# Crystals of space group Cmmm: mean nearest-neighbour distance, Poisson's ratio, transverse speed of sound and longitudinal speed of sound

The table below lists the mean nearest-neighbour distance, Poisson's ratio, transverse speed of sound and longitudinal speed of sound of 16 crystals of space group Cmmm, all of which were calculated with PET-MAD-S 1.6 in UPET 0.3.1.

```
crystal	mean nearest-neighbour distance (Å)	Poisson's ratio	transverse speed of sound (km/s)	longitudinal speed of sound (km/s)
ThVB4	2.0193	0.1610	4.4	6.9
Mg6Te5Se	2.8720	0.2237	2.6	4.3
ZrHf3N4	2.2587	0.2560	3.3	5.7
Li3SbTe4	2.9910	0.2656	1.9	3.4
ZrTi2NbN4	2.1875	0.2745	4.4	7.9
ZnPb3Te4	3.0988	0.2980	1.6	2.9
TiMo3	2.7194	0.3017	3.0	5.5
Al7Ag	2.8200	0.3025	3.3	6.2
Mo2P3F3	2.1441	0.3098	3.5	6.7
TiSi	2.6117	0.3127	3.6	6.9
NbWO4	1.9871	0.3151	3.6	6.9
Hf3MoN4	2.2279	0.3182	2.8	5.5
Sc2BiF9	2.0479	0.3269	3.0	6.0
HfTa2NbN4	2.2079	0.3453	2.6	5.4
AgMo	2.6363	0.3700	2.1	4.6
Hf2W	2.8323	0.3703	1.5	3.2
```

The mean transverse speed of sound of the other crystals is 3.2 km/s, while the 3 that contain tellurium reach a mean of 2.0 km/s. Crystals with a higher longitudinal speed of sound tend to have a higher transverse speed of sound as well, although this is a general tendency and not a strict rule. An example that breaks the trend is Sc2BiF9, whose longitudinal speed of sound of 6.0 km/s is higher than the 5.7 km/s of ZrHf3N4, but whose transverse speed of sound of 3.0 km/s is lower than the 3.3 km/s of ZrHf3N4.